This table covers 19 silicon vacancies. For each crystal it gives defect formation energy and outward shift of the neighbours. The values come from PET-MAD-S 1.6 calculations run in UPET.

```
crystal     crystal structure                                                           defect  defect formation energy (eV)  mean outward shift of neighbours (Å)
SiC                       R3m                       Si vacancy (site 1 of 5), cell of 39 atoms                         6.785                                 0.241
Si9Ge                      Cm                       Si vacancy (site 2 of 9), cell of 29 atoms                         4.075                                -0.213
Si5Ge3                   Amm2             Si vacancy (next to 2 Ge and 2 Si), cell of 31 atoms                         3.459                                -0.142
Si3Ge4Sn                 P3m1                       Si vacancy (site 1 of 3), cell of 31 atoms                         3.351                                -0.014
Si9C                    I-4m2                       Si vacancy (site 5 of 5), cell of 49 atoms                         2.730                                -0.359
TaWMoSi6                 Fmm2  Si vacancy (next to 1 Mo, 5 Si, 3 Ta and 1 W), cell of 26 atoms                         2.262                                -0.005
Pd2Si                   P-62m                       Si vacancy (site 2 of 2), cell of 26 atoms                         2.236                                -0.027
Si2Ge3C                    Cm                       Si vacancy (next to 1 C), cell of 35 atoms                         2.220                                 0.330
Pd6Si2Ge                  P-6                       Si vacancy (site 1 of 2), cell of 26 atoms                         2.197                                 0.065
TaW3Si8                  C2/m                       Si vacancy (site 2 of 4), cell of 35 atoms                         2.108                                -0.009
LaIrSi3                  I4mm                       Si vacancy (5-fold site), cell of 24 atoms                         1.818                                 0.262
W3MoSi7Ge                I4mm        Si vacancy (next to 1 Ge, 4 Si and 5 W), cell of 23 atoms                         1.803                                -0.038
Si4GeC3                 P-43m                                     Si vacancy, cell of 31 atoms                         1.801                                -0.415
HfTiNb2Si4                R3m             Si vacancy (next to 3 Hf and 3 Ti), cell of 31 atoms                         1.769                                 0.026
Ti3NbSi4                 Pmmm                       Si vacancy (site 2 of 2), cell of 31 atoms                         1.427                                -0.032
Ti2SiGe                  Pmmm                                     Si vacancy, cell of 31 atoms                         1.336                                -0.027
TiTaSi2                 P-6m2                                     Si vacancy, cell of 35 atoms                         0.900                                -0.115
Sr5Si2Se               P4/mmm                                     Si vacancy, cell of 31 atoms                         0.360                                 0.241
Si3C                     P3m1                       Si vacancy (next to 3 C), cell of 35 atoms                        -0.307                                 0.023
```

Knowing the defect formation energy of a crystal in this table says little about its outward shift of the neighbours. For the Si vacancy in SiC, the defect formation energy is 6.785 eV. No other crystal in the table reaches this value. At the other end, the Si vacancy in Si3C has the lowest defect formation energy, -0.307 eV. All defects are treated as neutral. The defect energies assume that atoms are exchanged with the pure elements.